The following 7 sulfur vacancies were calculated with r2SCAN+D3(BJ) in VASP, and the table gives their maximum gap near the Fermi level, defect formation energy, maximum shift of a host atom and outward shift of the neighbours.

| crystal | crystal structure | defect | max. gap near the Fermi level (eV) | defect formation energy (eV) | max. shift of a host atom (Å) | mean outward shift of neighbours (Å) |
|---|---|---|---|---|---|---|
| HfS2 | CdI2 type | S vacancy, cell of 26 atoms | 1.60 | 1.66 | 0.3 | 0.32 |
| Hf2Pt2SeS7 | Cm | S vacancy (site 3 of 7), cell of 23 atoms | 0.62 | 2.03 | 0.7 | 0.24 |
| PtS2 | CdI2 type | S vacancy, cell of 26 atoms | 0.25 | 2.29 | 0.1 | −0.02 |
| W2MoTeS5 | Cm | S vacancy (site 1 of 5), cell of 26 atoms | 0.44 | 3.24 | 0.1 | −0.02 |
| W3MoS8 | Pmm2 | S vacancy (site 3 of 4), cell of 23 atoms | 0.54 | 3.53 | 0.0 | −0.04 |
| WMo3SeS7 | Cm | S vacancy (site 6 of 7), cell of 23 atoms | 0.39 | 3.57 | 0.0 | −0.03 |
| W2Mo2Se3S5 | P3m1 | S vacancy (site 5 of 5), cell of 35 atoms | 0.54 | 3.68 | 0.0 | −0.03 |

Of the crystals listed, the S vacancy in HfS2 has the largest outward shift of the neighbours, at 0.32 Å, and the S vacancy in W3MoS8 the smallest, at −0.04 Å. In general, the outward shift of the neighbours is larger where the maximum shift of a host atom is larger. The relation is a tendency, not a rule.

The tendency does not hold for the S vacancy in Hf2Pt2SeS7 compared with the S vacancy in HfS2. With a larger maximum shift of a host atom (0.7 Å, against 0.3 Å for the S vacancy in HfS2), the S vacancy in Hf2Pt2SeS7 has a smaller outward shift of the neighbours, 0.24 Å against 0.32 Å. For the 4 crystals in the table that contain molybdenum, the outward shift of the neighbours averages −0.03 Å. The remaining crystals average 0.18 Å. The defects are neutral. Their energies refer to atoms exchanged with the pure elements.